Below are 15 crystals of space group Imm2. For each one the table gives the maximum zone-centre phonon frequency without LO shift, shear modulus and Debye temperature, as calculated with PET-OMAD-S in UPET 0.3.1.

| crystal | max. phonon at Γ, no LO shift (cm⁻¹) | shear modulus (GPa) | elastic Debye temperature (K) |
|---|---|---|---|
| Ga5SbAs4 | 255.0 | 36.21 | 298.23 |
| Zn3Hg2SeS4 | 302.5 | 23.76 | 236.11 |
| ZnCd4Se2S3 | 305.4 | 18.70 | 218.79 |
| ZrHfW2Mo2 | 306.7 | 61.05 | 279.45 |
| Ga2In3As4P | 316.6 | 28.99 | 263.57 |
| Al4GaIn2Sb7 | 317.1 | 24.89 | 239.18 |
| Al5SbAs4 | 356.7 | 34.36 | 343.17 |
| Ga2InP3 | 364.1 | 37.23 | 345.12 |
| TaNbN2 | 554.7 | 196.18 | 609.17 |
| Hf2NbCN2 | 641.1 | 159.06 | 536.50 |
| Hf4NbC3N2 | 644.4 | 168.16 | 535.21 |
| Ta3Nb5N8 | 664.4 | 177.20 | 603.81 |
| Ti2VMoN2 | 691.5 | 90.42 | 550.17 |
| GaB2N3 | 945.6 | 223.70 | 1128.91 |
| B3P2N | 976.0 | 166.87 | 1125.68 |

On the whole, Debye temperature and shear modulus go together here: where the Debye temperature is higher, the shear modulus is usually higher too. Exceptions exist. For Al5SbAs4, the Debye temperature is 343.17 K and the shear modulus 34.36 GPa, for ZrHfW2Mo2 they are 279.45 K and 61.05 GPa, so the Debye temperature of Al5SbAs4 is higher while its shear modulus is lower. The table spans shear modulus values from 18.70 GPa for ZnCd4Se2S3 up to 223.70 GPa for GaB2N3. A mean shear modulus of 168.80 GPa applies to the 7 crystals that contain nitrogen, against 33.15 GPa for all other entries. Keep in mind that a calculation like this cannot show whether each crystal can be made. Some are known only on paper.